Calculated mean nearest-neighbour distance and density for crystals of space group Cmmm that contain molybdenum

Calculated values of mean nearest-neighbour distance and density for 13 crystals of space group Cmmm that contain molybdenum follow. Method: SevenNet-0, program: SevenNet. The mean atomic mass is not a calculated result. It follows from the formula.

| crystal | mean nearest-neighbour distance (Å) | density (g/cm³) | mean atomic mass (u) |
|---|---|---|---|
| WMo | 2.713 | 14.412 | 139.9 |
| TaMo | 2.758 | 13.546 | 138.4 |
| WMo3 | 2.729 | 12.225 | 117.9 |
| NbMo | 2.788 | 9.221 | 94.4 |
| Nb5MoN6 | 2.096 | 8.120 | 53.7 |
| Mo5B6 | 2.050 | 8.146 | 49.5 |
| MoSnO4 | 2.045 | 6.223 | 46.4 |
| TaV2MoO8 | 1.988 | 6.189 | 42.2 |
| Nb3MoO8 | 2.046 | 5.598 | 41.9 |
| NbV2MoO8 | 1.988 | 5.093 | 34.9 |
| Cr3MoO8 | 1.946 | 4.935 | 31.7 |
| TiV2MoO8 | 1.956 | 4.777 | 31.1 |
| Cr2MoO9 | 1.837 | 3.424 | 28.7 |

Where the mean atomic mass is higher, the density is usually higher too. The trend breaks for Nb5MoN6 and Mo5B6. Although the mean atomic mass of Nb5MoN6 is higher, at 53.7 u against 49.5 u, its density of 8.120 g/cm³ is lower than the 8.146 g/cm³ of Mo5B6.